**Maximum lasting d-shell moment and maximum instantaneous d-shell moment of crystals that contain oxygen**

w2dynamics calculations with PBEsol+DMFT gave the maximum lasting d-shell moment and maximum instantaneous d-shell moment of the 15 crystals that contain oxygen set out in the table. The crystal structures had been relaxed beforehand with r2SCAN. The DMFT results are for the paramagnetic state at 600 K. The column of mean atomic mass comes from the chemical formula, not from the calculations.

| crystal | structure | max. lasting moment of a d shell (μB) | max. instantaneous moment of a d shell (μB) | mean atomic mass (u) |
|---|---|---|---|---|
| BaPd4O8 | R-3m | 1.4 | 1.58 | 53 |
| Al3W2MoO12 | C2/m | 0.7 | 1.61 | 41 |
| ZrTiV2O8 | P1 | 1.0 | 1.56 | 31 |
| CrAg2O2 | P-3m1 | 2.9 | 3.05 | 60 |
| VGaO4 | P2/c | 0.0 | 1.45 | 31 |
| BaSr2V3O9 | P-3m1 | 0.4 | 1.59 | 41 |
| TiWSi2O8 | Imm2 | 0.9 | 1.44 | 35 |
| RuWO4 | P-42_1m | 0.0 | 1.24 | 58 |
| NbRuO4 | Cmmm | 0.9 | 1.39 | 43 |
| MnCdO3 | I4/mcm | 2.9 | 3.13 | 43 |
| Sr2ZrNbO6 | I4/m | 0.3 | 1.47 | 46 |
| Mn2AlAgO4 | I-42m | 4.8 | 4.84 | 39 |
| Ca2VO4 | I4/mmm | 0.6 | 1.57 | 28 |
| Ca2NbO4 | I4/mmm | 0.3 | 1.49 | 34 |
| ZrFe2PbO6 | R32 | 4.7 | 4.70 | 51 |

Where the maximum lasting d-shell moment is larger, the maximum instantaneous d-shell moment is mostly larger as well, though not in every case. Compare NbRuO4 and Ca2NbO4. Although NbRuO4 has the larger maximum lasting d-shell moment (0.9 μB, with 0.3 μB for Ca2NbO4), its maximum instantaneous d-shell moment is smaller, at 1.39 μB against 1.49 μB. Another pair that goes against the trend is TiWSi2O8 and BaSr2V3O9. The maximum lasting d-shell moment of TiWSi2O8 is larger (0.9 μB vs 0.4 μB), but its maximum instantaneous d-shell moment of 1.44 μB is smaller than the 1.59 μB of BaSr2V3O9.